**On the volume per atom, density, effective hole mass and minimum direct gap of crystals that contain beryllium**

The table below collects the volume per atom, density, effective hole mass and minimum direct gap of 10 crystals that contain beryllium, all of them calculated with SCAN in VASP.

| crystal | volume per atom (Å³) | density (g/cm³) | hole mass (mₑ) | minimum direct gap (eV) |
|---|---|---|---|---|
| Mg2BeCd2HgS6 (Pm) | 22.3 | 4.2 | 0.5 | 2.0 |
| Mg2BeCd2HgSe6 (Pm) | 25.7 | 5.2 | 0.4 | 1.5 |
| BeS2 (Cccm) | 20.8 | 1.9 | 0.3 | 1.5 |
| BeO (P4_2/mnm) | 7.1 | 2.9 | 1.2 | 8.1 |
| ZnBeS2 (P-4m2) | 16.7 | 3.4 | 0.5 | 3.6 |
| Mg2BeCd2HgTe6 (Pm) | 32.0 | 5.4 | 0.3 | 1.4 |
| ZnBeSn2As4 (I-42m) | 23.6 | 5.4 | 0.1 | 0.4 |
| Na2Be2SbAs (P-6m2) | 20.8 | 3.5 | 0.3 | 1.4 |
| K2Be2SbAs (P-6m2) | 25.1 | 3.2 | 0.3 | 1.0 |
| MgBeC4 (Cmmm) | 11.2 | 2.0 | 1.5 | 2.9 |

The effective hole mass and the minimum direct gap tend to go together: where the effective hole mass is larger, the minimum direct gap is mostly larger as well. Compare MgBeC4 and BeO. Although the effective hole mass of MgBeC4 is larger (1.5 mₑ against 1.2 mₑ), its minimum direct gap (2.9 eV) is smaller than the 8.1 eV of BeO. The effective hole mass decreases throughout the series Mg2BeCd2HgS6 0.5 mₑ, Mg2BeCd2HgSe6 0.4 mₑ, Mg2BeCd2HgTe6 0.3 mₑ, in which one element descends its group of the periodic table.